The values of volume per atom and density in the table come from PBE calculations in VASP on 10 crystals of two elements. The column for mean atomic mass follows directly from each formula and involves no calculation of the crystal.

| crystal | structure | volume per atom (Å³) | density (g/cm³) | mean atomic mass (u) |
|---|---|---|---|---|
| CuO | P1 | 9.56 | 6.9 | 40 |
| PbB2 | P6/mmm | 14.08 | 9.0 | 76 |
| CdF2 | rutile | 16.19 | 5.1 | 50 |
| BSe | wurtzite | 16.71 | 4.5 | 45 |
| Li7S | R3m | 18.75 | 0.9 | 10 |
| Pd2Te | R-3m | 20.49 | 9.2 | 113 |
| ErBe | P6/mmm | 22.59 | 6.5 | 88 |
| Cd4Te | I4/m | 25.30 | 7.6 | 115 |
| SbBr | NiAs type | 26.70 | 6.3 | 101 |
| CdTe | zinc blende | 36.32 | 5.5 | 120 |

Crystals with a larger volume per atom mostly have a higher mean atomic mass as well. Li7S and PbB2 run against this tendency: Li7S has the larger volume per atom of the two (18.75 Å³ against 14.08 Å³), yet its mean atomic mass, 10 u, is lower than that of PbB2, 76 u. The 3 crystals that contain tellurium have a mean volume per atom of 27.37 Å³, the others one of 17.80 Å³. The table places CdTe at the top in volume per atom, with 36.32 Å³, and CuO at the bottom, with 9.56 Å³.

As is usual for PBE, the volumes are slightly too large and the densities slightly too low.